# Crystals that contain silicon, density, formation energy and mean nearest-neighbour distance

Below are the density, formation energy and mean nearest-neighbour distance of 12 crystals that contain silicon. All values were calculated with MACE-MPA-0, using MACE.

```
crystal       structure  density (g/cm³)  formation energy (eV/atom)  mean nearest-neighbour distance (Å)
SiSn2Pb          P2_1/m             5.94                      0.2109                               2.6363
MoSiGe             C2/m             7.51                     -0.3105                               2.6147
TiWMoSi6           Fmm2             6.79                     -0.4569                               2.5999
Zr2TiVSi4          Pmm2             5.03                     -0.5007                               2.5876
NbNiSi         P4_2/mmc             6.48                     -0.0782                               2.4691
FeCo3Si4             R3             6.70                     -0.6062                               2.2963
Rb8SiGeO8            P1             3.91                     -1.8884                               2.2011
MgSiN2             R-3m             3.86                     -0.9499                               2.0016
SiPbO3              R32             7.89                     -1.7481                               1.9531
PtSi5SnC5          P3m1             5.67                     -0.0311                               1.9456
Li4Cd2SiGeO8         Pm             4.17                     -2.1140                               1.8491
ZrSi2O6            C222             2.57                     -3.0108                               1.6667
```

Highest value of formation energy: SiSn2Pb, 0.2109 eV/atom. Lowest value: ZrSi2O6, -3.0108 eV/atom. The formation energy and the mean nearest-neighbour distance tend to rise together.

Compare PtSi5SnC5 with Zr2TiVSi4: the formation energy is -0.0311 eV/atom and -0.5007 eV/atom, so PtSi5SnC5 has the higher formation energy. The mean nearest-neighbour distance of PtSi5SnC5 (1.9456 Å) is nevertheless smaller than that of Zr2TiVSi4 (2.5876 Å). For the 4 crystals that contain oxygen, the formation energy averages -2.1903 eV/atom, compared with -0.3403 eV/atom for all others.